For 11 crystals of space group P4mm, we calculated the mean nearest-neighbour distance, minimum optical phonon frequency, maximum zone-centre phonon frequency without LO shift and density with PET-OMAD-S, using UPET. The results are collected in the following table.

```
crystal	mean nearest-neighbour distance (Å)	min. optical phonon at Γ (cm⁻¹)	max. phonon at Γ, no LO shift (cm⁻¹)	density (g/cm³)
Hf3SiCN3	2.1477	-327.68	641.51	11.364
Ge2Sn2SeS	2.7483	-83.40	165.81	6.227
WMoSe6	2.3344	-65.10	358.68	4.875
Ti2HgN2	2.0490	-30.12	657.11	6.787
Zn2PbSbP	2.6660	25.05	223.44	6.632
BaCu2AsP	2.4919	28.48	292.11	5.301
Na2Zn2SiSe	2.6737	34.73	291.63	3.852
Mg3Ag13	2.8654	45.35	229.89	9.093
MgZrOs2C4	1.7751	75.41	1201.92	9.497
Ba2ZrTiO6	2.1331	84.95	739.98	6.167
Zr2Ge2SeS	2.6763	108.13	263.71	6.759
```

Looking at the mean nearest-neighbour distance column, the values range from 1.7751 Å for MgZrOs2C4 up to 2.8654 Å for Mg3Ag13. In most cases, the crystal with the larger mean nearest-neighbour distance has the lower maximum zone-centre phonon frequency without LO shift. Zr2Ge2SeS and Zn2PbSbP go against this tendency. With a mean nearest-neighbour distance of 2.6763 Å, Zr2Ge2SeS is above Zn2PbSbP (2.6660 Å), while the maximum zone-centre phonon frequency without LO shift of Zr2Ge2SeS, 263.71 cm⁻¹, is higher than that of Zn2PbSbP, 223.44 cm⁻¹. A negative number in the phonon table stands for an imaginary frequency. It tells us that the structure is not stable in this form.